# Calculated volume per atom and density of states near the Fermi level of crystals that contain ruthenium

The table below lists the volume per atom and density of states near the Fermi level of 11 crystals that contain ruthenium, all calculated with r2SCAN in VASP.

| crystal | structure | volume per atom (Å³) | DOS within 0.2 eV of the Fermi level (states/eV per atom) |
|---|---|---|---|
| Co5RuW2 | Amm2 | 11.78 | 0.8 |
| RhRu7 | Amm2 | 13.57 | 0.8 |
| Al4CuRu | R-3m | 16.26 | 0.4 |
| RhRu | C2/m | 13.66 | 1.1 |
| RuAs | Pnma | 15.22 | 0.7 |
| RuBiO3 | R3m | 13.14 | 0.6 |
| TiTa2Ru3 | P4/mmm | 15.31 | 0.9 |
| PtRu7 | P-6m2 | 13.78 | 0.8 |
| Ru3Mo | P-6m2 | 14.04 | 0.9 |
| Nb2Al3CuRu4 | Amm2 | 14.31 | 0.5 |
| TaRuCN | P4/mmm | 10.46 | 0.7 |

Al4CuRu comes out with the largest volume per atom in the table, 16.26 Å³, whilst TaRuCN has the smallest volume per atom, 10.46 Å³. In this table there is no clear relationship between the density of states near the Fermi level and the volume per atom.